**Crystals that contain titanium compared by effective electron mass, band gap, formation energy and mean nearest-neighbour distance**

Here 6 crystals that contain titanium appear with their effective electron mass, band gap, formation energy and mean nearest-neighbour distance, each computed with MS0 using VASP.

| crystal | electron mass (mₑ) | band gap (eV) | formation energy (eV/atom) | mean nearest-neighbour distance (Å) |
|---|---|---|---|---|
| HfTi3Se8 (P1) | 0.919 | 0.39 | -1.0629 | 2.5712 |
| HfTiSe4 (P2_1) | 0.868 | 0.47 | -1.1167 | 2.5942 |
| TiInAu (half-Heusler) | 0.675 | 0.54 | -0.4866 | 2.7098 |
| Hf3TiSe8 (P1) | 0.963 | 0.60 | -1.1761 | 2.6221 |
| TiIrAs (half-Heusler) | 0.199 | 0.79 | -0.9269 | 2.5466 |
| Ti2N2O (Cmc2_1) | 0.955 | 2.47 | -1.9459 | 1.8517 |

In most pairs of crystals, the one with the larger effective electron mass has the lower formation energy. Compare HfTi3Se8 with HfTiSe4: HfTi3Se8 has the larger effective electron mass (0.919 mₑ versus 0.868 mₑ) but the higher formation energy (-1.0629 eV/atom versus -1.1167 eV/atom). The formation energy ranges from -1.9459 eV/atom for Ti2N2O to -0.4866 eV/atom for TiInAu.